**Computed density, density of states near the Fermi level and volume per atom of crystals that contain boron**

Below are the density, density of states near the Fermi level and volume per atom of 8 crystals that contain boron. None of these numbers are measured. They come from PBEsol calculations done in the unnamed code. The mean atomic mass is listed for reference. It is fixed by the formula rather than computed.

```
crystal         mean atomic mass (u)  density (g/cm³)  DOS within 0.2 eV of the Fermi level (states/eV per atom)  volume per atom (Å³)
Pt4B (R-3m)                      158            18.93                                                       0.65                13.883
In2BAsP2 (Cm)                     63             5.06                                                       0.04                20.641
Ga3BSb2N2 (Pm)                    61             6.18                                                       0.22                16.512
RuB2 (Pmmn)                       41             7.68                                                       0.22                 8.840
Ga3BP2N2 (Pm)                     39             4.57                                                       0.18                14.072
FeCo3B4 (Pm)                      34             7.57                                                       0.55                 7.562
MnB (Cmcm)                        33             6.78                                                       0.62                 8.050
B4PN3 (P3m1)                      15             3.38                                                       0.09                 7.128
```

The highest density of states near the Fermi level in the table belongs to Pt4B (0.65 states/eV per atom), and the lowest to In2BAsP2 (0.04 states/eV per atom). The density of states near the Fermi level and the density broadly move together here. A higher density of states near the Fermi level usually means a higher density, though not in every case. An example that does not fit is MnB against RuB2: 0.62 states/eV per atom against 0.22 states/eV per atom in density of states near the Fermi level, but 6.78 g/cm³ against 7.68 g/cm³ in density, so the density of MnB is lower.